## Crystals that contain iron: volume per atom, formation energy and net spin moment per atom

Take 12 crystals that contain iron. Their volume per atom, formation energy and net spin moment per atom were worked out with PBE in VASP 6.6.1, and that is what the table shows. The mean atomic mass isn't a result of the calculations. It follows directly from the formula. Calculations like these can't show whether every one of these crystals can be made, and some are known only on paper.

| crystal | structure | volume per atom (Å³) | formation energy (eV/atom) | mean atomic mass (u) | net moment per atom (μB) |
|---|---|---|---|---|---|
| Hf9FeMo4 | P6_3/mmc | 19.57 | -0.14 | 146.1 | 0.00 |
| Ta4Fe2C | Fd-3m | 14.21 | -0.36 | 121.1 | 0.00 |
| Fe2Pd9Pt | P4/mmm | 14.91 | -0.08 | 105.4 | 0.78 |
| TaFeGe | Pnma | 14.24 | -0.31 | 103.1 | 0.00 |
| HfFe4As2 | P4_2/mnm | 13.46 | -0.34 | 78.8 | 0.95 |
| Fe2Co3Ni2Pt | R3m | 11.94 | 0.04 | 75.1 | 1.49 |
| Mn2Fe4CoPt | P4/mmm | 12.33 | 0.04 | 73.4 | 2.19 |
| Nb4FeSi2Ge | I4/mcm | 15.59 | -0.50 | 69.5 | 0.28 |
| LiFe3Co3Ge4 | R3m | 12.60 | -0.19 | 58.3 | 0.54 |
| LaFe8Si5 | I4/mcm | 12.84 | -0.43 | 51.9 | 0.77 |
| Ti3Al4Fe4 | Immm | 14.09 | -0.16 | 43.2 | 0.01 |
| Mg8Fe3Sn | P6_3cm | 19.50 | 0.19 | 40.1 | 0.00 |

Looking across the table, a larger net spin moment per atom tends to come with a smaller volume per atom. An exception is Fe2Pd9Pt: its net spin moment per atom is larger than that of Ti3Al4Fe4 (0.78 μB against 0.01 μB), yet its volume per atom is larger (14.91 Å³ against 14.09 Å³). The mean net spin moment per atom is 1.49 μB for the 3 crystals that contain platinum and 0.28 μB for all the rest.